Volume per atom and density of crystals of two elements

For 12 crystals of two elements, volume per atom and density were calculated with CHGNet 0.3.0 using the chgnet package. The results are listed below. The mean atomic mass column is derived from the formula and was not calculated.

<table>
<tr><th>crystal</th><th>volume per atom (Å³)</th><th>mean atomic mass (u)</th><th>density (g/cm³)</th></tr>
<tr><td>Al3Ni (R-3m)</td><td>14.366</td><td>34.91</td><td>4.04</td></tr>
<tr><td>TiCl2 (fluorite)</td><td>19.773</td><td>39.59</td><td>3.32</td></tr>
<tr><td>Y2O3 (R-3c)</td><td>14.966</td><td>45.16</td><td>5.01</td></tr>
<tr><td>Mn3Al (Pm-3n)</td><td>11.771</td><td>47.95</td><td>6.76</td></tr>
<tr><td>ZrC (rock salt)</td><td>13.144</td><td>51.62</td><td>6.52</td></tr>
<tr><td>NiAs (NiAs type)</td><td>14.370</td><td>66.81</td><td>7.72</td></tr>
<tr><td>ErSi2 (P6/mmm)</td><td>18.770</td><td>74.48</td><td>6.59</td></tr>
<tr><td>NiTe (NiAs type)</td><td>18.433</td><td>93.15</td><td>8.39</td></tr>
<tr><td>CdSe (rock salt)</td><td>24.251</td><td>95.69</td><td>6.55</td></tr>
<tr><td>CaSn3 (Cu3Au type)</td><td>27.590</td><td>99.05</td><td>5.96</td></tr>
<tr><td>YAu (CsCl type)</td><td>23.568</td><td>142.94</td><td>10.07</td></tr>
<tr><td>PrHg2 (P6/mmm)</td><td>26.476</td><td>180.70</td><td>11.33</td></tr>
</table>

PrHg2 has the highest density, 11.33 g/cm³, and TiCl2 the lowest, 3.32 g/cm³. Mean atomic mass generally follows density: crystals whose density is higher mostly have a higher mean atomic mass. Mn3Al and CaSn3 run against this tendency. Mn3Al has the higher density, 6.76 g/cm³ against 5.96 g/cm³, yet its mean atomic mass is lower: 47.95 u against 99.05 u. CaSn3 is less dense than Mn3Al despite its heavier atoms. Each atom of CaSn3 occupies 27.590 Å³, compared with 11.771 Å³ for Mn3Al, and that accounts for the difference.